### A table of minimum direct gaps for crystals that contain oxygen

Calculations with G0W0@r2SCAN in VASP 6.6.1 supply the minimum direct gaps of 11 crystals that contain oxygen, which the following table sets side by side. All calculations start from crystal structures that r2SCAN has already relaxed. We take the mean atomic mass straight from each formula rather than from the calculations.

```
crystal,mean atomic mass (u),minimum direct gap (eV)
Ba2ZrHfO6 (P4/mmm),64.0,5.2
Ge4PbO9 (C2),45.8,5.5
HfO2 (Pca2_1),70.2,6.5
Ba3HfSnO7 (I4mm),68.4,5.0
ScTaPb2O6 (Pmm2),73.6,3.6
Mg2ZrTiO6 (P4/mmm),28.4,2.2
HfSi2GeO8 (Pm),36.3,4.3
In2O3 (C2/m),55.5,2.4
AsNO (Cc),35.0,5.6
ZnSnO3 (R-3),46.4,3.6
ScSbO4 (Cmmm),38.5,3.8
```

Knowing the minimum direct gap of a crystal here tells us little about its mean atomic mass.